I ran vdW-DF calculations in SIESTA 5.4.2 for 9 crystals of four elements. The table gives their minimum direct gaps. Before these calculations, the structures were relaxed with PBEsol. The mean atomic mass is not a result of the calculations. It follows from the formula.

| crystal | structure | minimum direct gap (eV) | mean atomic mass (u) |
|---|---|---|---|
| MgZnSn2O6 | Pm | 0.6 | 42 |
| CdGe2SnN4 | Cm | 0.7 | 54 |
| RbYCdN2 | P222 | 0.4 | 63 |
| ScAlGaN3 | I4mm | 0.9 | 31 |
| Ba2ZrPbO6 | P4/mmm | 1.8 | 67 |
| MgCd4Te3Se2 | I-4m2 | 1.0 | 101 |
| ZnGe2SnN4 | Cm | 0.9 | 48 |
| ZrHf2Ti2O10 | R3m | 1.9 | 47 |
| BaZrAl2O6 | R32 | 3.1 | 38 |

- I see no clear relation between mean atomic mass and minimum direct gap in this table.
- 3 crystals in the table contain zirconium. Their mean minimum direct gap is 2.3 eV, against 0.8 eV for the others.
- The minimum direct gap of BaZrAl2O6 is the largest here, 3.1 eV. The minimum direct gap of RbYCdN2 is the smallest, 0.4 eV.